Calculated values of density, band gap and mean nearest-neighbour distance are given for 11 crystals that contain sodium. All calculations were carried out in SIESTA at the LDA level.

```
crystal             density (g/cm³)  band gap (eV)  mean nearest-neighbour distance (Å)
NaMgF3 (Cmcm)                   3.3            6.9                                 2.02
NaLiTa2Ge2O10 (C2)              6.0            3.3                                 1.85
NaNb2HO6 (R3)                   4.5            2.9                                 1.76
Na3LiICl3 (R3m)                 2.9            2.7                                 2.75
NaAlTe2 (I-42d)                 4.0            2.2                                 2.71
NaZnHCl2 (Pmmm)                 3.3            2.1                                 2.27
NaCoO2 (R-3m)                   5.3            0.7                                 2.00
NaTaSe3 (R3c)                   6.3            0.6                                 2.50
NaLi5Sb2 (P3m1)                 3.1            0.5                                 2.72
Na2InPb (F-43m)                 6.0            0.0                                 3.21
NaAg2BiTe4 (I-42m)              5.7            0.0                                 2.78
```

In general, the mean nearest-neighbour distance is smaller where the band gap is larger. A counterexample is Na3LiICl3, whose band gap (2.7 eV) is larger than that of NaCoO2 (0.7 eV) but whose mean nearest-neighbour distance (2.75 Å) is larger than the value for NaCoO2 (2.00 Å). Of the crystals listed, Na2InPb has the largest mean nearest-neighbour distance, 3.21 Å, and NaNb2HO6 has the smallest mean nearest-neighbour distance, 1.76 Å.